# Crystals of space group R3m: effective hole mass, minimum direct gap and effective electron mass

The effective hole mass, minimum direct gap and effective electron mass shown for the following 12 crystals of space group R3m were obtained by calculation, with GLLB-SC as the method and GPAW as the code. The structures used here come from an earlier relaxation with PBE. The mean atomic mass comes from the formula of each crystal rather than from the calculations.

\begin{tabular}{lrrrr}
\hline
crystal & hole mass (mₑ) & minimum direct gap (eV) & mean atomic mass (u) & electron mass (mₑ) \\
\hline
BaTiO3 & 1.928 & 4.968 & 47 & 1.60 \\
KBrO3 & 1.688 & 6.111 & 33 & 0.92 \\
TiSnPb2O6 & 0.980 & 4.219 & 68 & 0.47 \\
BaMgTeSe & 0.498 & 3.595 & 92 & 0.42 \\
AlBiO3 & 1.743 & 5.086 & 57 & 0.37 \\
SiSnC2 & 0.406 & 2.804 & 43 & 0.33 \\
CdPbSe2 & 0.706 & 2.509 & 119 & 0.30 \\
ZnSiN2 & 0.864 & 1.728 & 30 & 0.25 \\
HgPbS2 & 0.824 & 1.647 & 118 & 0.24 \\
Tl3SbTe3 & 0.814 & 1.432 & 160 & 0.22 \\
SnPbTeS & 0.149 & 0.715 & 121 & 0.16 \\
AlInAsP & 0.233 & 1.495 & 62 & 0.11 \\
\hline
\end{tabular}

Of all entries, SnPbTeS shows the smallest effective hole mass, 0.149 mₑ, while BaTiO3 shows the largest, 1.928 mₑ. In most cases, a crystal whose effective hole mass is larger also has a larger minimum direct gap.

Compare ZnSiN2 with BaMgTeSe: the effective hole mass is 0.864 mₑ for ZnSiN2 and 0.498 mₑ for BaMgTeSe, so ZnSiN2 has the larger effective hole mass. Its minimum direct gap, however, is smaller, 1.728 eV against 3.595 eV. Taking only the 4 crystals that contain oxygen, the effective hole mass averages 1.585 mₑ. The remaining crystals average 0.562 mₑ.